Below are the elastic constant C33 and longitudinal speed of sound for 15 crystals of space group P-3m1, calculated with PBE as implemented in GPAW. The mean atomic mass does not depend on the calculations at all, as it is fixed by the formula.

\begin{tabular}{lrrr}
\hline
crystal & C33 (GPa) & longitudinal speed of sound (km/s) & mean atomic mass (u) \\
\hline
HfTa2C3 & 541.60 & 6.549 & 96.07 \\
Mg2GeO4 & 309.45 & 6.940 & 26.46 \\
Al3NiCu2 & 268.44 & 5.955 & 44.46 \\
Sr2CaO3 & 171.39 & 6.155 & 43.89 \\
Ge3TeS2 & 97.74 & 4.802 & 68.27 \\
Mg3Sb2 & 76.15 & 4.010 & 63.29 \\
Pb3SeS2 & 76.05 & 3.443 & 127.45 \\
BaCd2As2 & 75.67 & 3.618 & 102.40 \\
Ge2PbTe3 & 75.67 & 3.624 & 122.54 \\
CaMg2Sb2 & 67.23 & 4.425 & 66.44 \\
CdPb2Te3 & 58.04 & 2.814 & 151.60 \\
K2TiF6 & 48.26 & 3.927 & 26.67 \\
Ag3I2Br & 46.77 & 2.729 & 109.55 \\
Rb2SnF6 & 26.68 & 2.850 & 44.85 \\
CsLi3S2 & 8.94 & 2.544 & 36.31 \\
\hline
\end{tabular}

As a rough rule in this table, the longitudinal speed of sound is higher for crystals whose elastic constant C33 is higher, although not every pair follows it. One pair that goes against the trend is Pb3SeS2 and CaMg2Sb2. The elastic constant C33 is 76.05 GPa for Pb3SeS2 and 67.23 GPa for CaMg2Sb2, while the longitudinal speed of sound is 3.443 km/s and 4.425 km/s, so the longitudinal speed of sound of Pb3SeS2 is lower despite its higher elastic constant C33.